The following table reports calculated elastic constant C44, formation energy and maximum zone-centre phonon frequency without LO shift for 12 crystals that contain niobium. The calculations were made with PET-OMAD-S, and UPET 0.3.1 was used throughout.

```
crystal      structure  C44 (GPa)  formation energy (eV/atom)  max. phonon at Γ, no LO shift (cm⁻¹)
TaNb5C6          P-6m2         72                     -0.2541                                 661.5
Nb3VC2N2           R3m        145                     -0.8700                                 655.5
NbC          rock salt        101                     -0.6261                                 516.9
Ti2NbAl10W3       P4mm         94                     -0.2052                                 359.8
TaNbP2             P-6         82                     -0.4337                                 418.8
Ta3Nb3Pb2          R32         61                      0.1601                                 209.8
TaNbCN          P4/mmm        107                     -0.8984                                 571.6
TiTaNbAl5       P4/mmm         89                     -0.3094                                 320.6
Nb3Ir            Pm-3n         70                     -0.4127                                 275.7
Nb4CN2          I4/mmm         99                     -1.0173                                 696.0
TaNbRuW          F-43m         97                     -0.1044                                 246.0
Nb6BiSb           Pm-3         64                     -0.1794                                 224.1
```

A tendency is apparent: the formation energy is mostly lower in those crystals where the elastic constant C44 is higher. Compare TaNbRuW and Nb3Ir: the elastic constant C44 is higher for TaNbRuW (97 GPa against 70 GPa), whereas the formation energy of TaNbRuW is higher (-0.1044 eV/atom against -0.4127 eV/atom). This does not follow the tendency. At the upper end of the range in elastic constant C44 stands Nb3VC2N2, with 145 GPa. At the lower end stands Ta3Nb3Pb2, with 61 GPa.